For 7 crystals of space group P-3m1, densities were calculated with PBE using VASP. The results are given below. The mean atomic mass is not a calculated result. It follows from the chemical formula.

| crystal | mean atomic mass (u) | density (g/cm³) |
|---|---|---|
| W5C | 155.2 | 17.5 |
| In2SnTe2 | 120.7 | 6.0 |
| As3Te2 | 96.0 | 5.9 |
| Lu2Si3P | 77.5 | 6.6 |
| Ga3As2 | 71.8 | 5.4 |
| Ca2Sn2N | 66.3 | 4.6 |
| As2F3 | 41.4 | 4.3 |

Where the density is higher, the mean atomic mass is usually higher too. The tendency does not hold for Lu2Si3P compared with In2SnTe2. With density values of 6.6 g/cm³ and 6.0 g/cm³, their mean atomic masses are 77.5 u and 120.7 u, so the mean atomic mass of Lu2Si3P is lower. Density is mean atomic mass over volume per atom. For In2SnTe2 the volume per atom is 33.63 Å³, for Lu2Si3P it is 19.58 Å³. That gap is large enough that In2SnTe2 is less dense despite its heavier atoms. Of all entries, W5C shows the highest density (17.5 g/cm³) and As2F3 the lowest (4.3 g/cm³).